The table lists 6 crystals of space group R3m that contain tellurium. For each crystal it gives the transverse speed of sound, elastic constant C11 and lattice thermal conductivity at 300 K. All values were calculated with PET-OMAD-S in UPET.

```
crystal      transverse speed of sound (km/s)  C11 (GPa)  lattice thermal conductivity at 300 K (W/(m K))
Cd2TeS                                    1.6       70.9                                              4.3
Zn2TeS                                    2.2      100.1                                              9.8
Mg2ZnCd2Te5                               1.6       59.8                                              4.3
Mg2BeCd2Te5                               1.7       58.5                                              3.5
Zn5Te2Se3                                 2.1       94.7                                              9.8
GeTe                                      2.1       88.3                                              6.0
```

The lattice thermal conductivity at 300 K mostly grows with the elastic constant C11. A few crystals may break this pattern. Split the table by whether the crystals contain cadmium. The 3 that do have a mean elastic constant C11 of 63.1 GPa. The rest have 94.4 GPa. The highest elastic constant C11 belongs to Zn2TeS, with 100.1 GPa. The lowest belongs to Mg2BeCd2Te5, with 58.5 GPa.